Crystals of three elements: birefringence and mean nearest-neighbour distance

The data set covers 7 crystals of three elements. For each crystal it gives birefringence and mean nearest-neighbour distance, calculated with PBE using VASP 6.6.1.

| crystal | birefringence, extraordinary less ordinary index | mean nearest-neighbour distance (Å) |
|---|---|---|
| ZnCd3Te4 (P-43m) | 0.000 | 2.763 |
| Al4AsP3 (P-43m) | 0.000 | 2.401 |
| Al5GaP6 (P3m1) | -0.012 | 2.383 |
| HfGeO3 (cubic perovskite) | 0.000 | 2.217 |
| HfSnO4 (I4_1md) | 0.124 | 2.091 |
| LuAlO3 (I4/mcm) | 0.100 | 1.955 |
| HfTiO4 (P4/nbm) | 0.144 | 1.930 |

The mean nearest-neighbour distance ranges from 1.930 Å for HfTiO4 to 2.763 Å for ZnCd3Te4. Crystals with a higher birefringence mostly have a smaller mean nearest-neighbour distance. Compare ZnCd3Te4 with Al5GaP6. The birefringence of ZnCd3Te4, 0.000, is higher than the -0.012 of Al5GaP6. The mean nearest-neighbour distance of ZnCd3Te4, 2.763 Å, is larger than the 2.383 Å of Al5GaP6. This goes against the tendency.